This table gives the longitudinal speed of sound and Young's modulus of 15 crystals that contain germanium. The figures were calculated, using MACE-MPA-0 within MACE.

| crystal | longitudinal speed of sound (km/s) | Young's modulus (GPa) |
|---|---|---|
| Ru5Si2Ge (P2/m) | 6.5 | 273.6 |
| Ni6SiGe2 (P-62m) | 5.6 | 172.6 |
| Co2NiRuGe4 (Pm) | 5.2 | 163.9 |
| HfWSiGe (Pmmm) | 4.7 | 161.3 |
| Ni3IrSiGe3 (Pm) | 4.9 | 159.7 |
| Mg2GeSnO6 (Cm) | 6.3 | 132.6 |
| Pd2PtRuGe4 (Pm) | 4.4 | 126.9 |
| Ga2Ge2O7 (C2/c) | 5.7 | 123.0 |
| MgZnGeO4 (I2_12_12_1) | 6.0 | 100.2 |
| Ni2Ru5Si2Ge2 (P3m1) | 5.4 | 95.9 |
| Li4Cu2GeSb (P-4m2) | 4.7 | 95.0 |
| Ge9Sn (Imm2) | 4.7 | 90.8 |
| CuGeAsSe (R3m) | 4.0 | 56.4 |
| Ge7Sn2Pb3 (P3m1) | 3.1 | 36.3 |
| Ge3Sn4Pb3 (Imm2) | 2.6 | 24.5 |

- The highest Young's modulus in the table belongs to Ru5Si2Ge, at 273.6 GPa, and the lowest to Ge3Sn4Pb3, at 24.5 GPa.
- As a general trend, a crystal with a higher Young's modulus tends to have a higher longitudinal speed of sound too.
- Compare HfWSiGe with MgZnGeO4. The Young's modulus is 161.3 GPa for HfWSiGe and 100.2 GPa for MgZnGeO4, so HfWSiGe has the higher Young's modulus, but its longitudinal speed of sound is lower: 4.7 km/s against 6.0 km/s.

Bear in mind that such calculations say nothing about whether each of these crystals can be made. Some are known only on paper.